The table below lists the volume per atom and density of states near the Fermi level of 9 crystals of space group P-6m2, all calculated with rev-vdW-DF2 in CP2K.

```
crystal,volume per atom (Å³),DOS within 0.2 eV of the Fermi level (states/eV per atom)
Ta4WN5,10.6,0.24
PtWS4,18.7,0.51
NbWTe2Se2,24.3,0.59
ZrWC2,11.8,0.65
ReAsF,14.9,0.75
WMoP2I2,21.7,0.88
WMoAs2I2,22.8,1.13
WMoSb2I2,25.7,1.22
WMoBi2I2,27.2,1.27
```

Looking down the columns, crystals with a larger volume per atom usually also show a higher density of states near the Fermi level. PtWS4 and ZrWC2 go against the trend. The volume per atom is larger for PtWS4 (18.7 Å³ versus 11.8 Å³), but the density of states near the Fermi level of PtWS4 (0.51 states/eV per atom) is lower than that of ZrWC2 (0.65 states/eV per atom).

A clean example is WMoP2I2 0.88 states/eV per atom, WMoAs2I2 1.13 states/eV per atom, WMoSb2I2 1.22 states/eV per atom, WMoBi2I2 1.27 states/eV per atom: one element runs down its group and the density of states near the Fermi level increases steadily. The mean density of states near the Fermi level is 1.12 states/eV per atom for the 4 crystals that contain molybdenum and 0.55 states/eV per atom for all the others.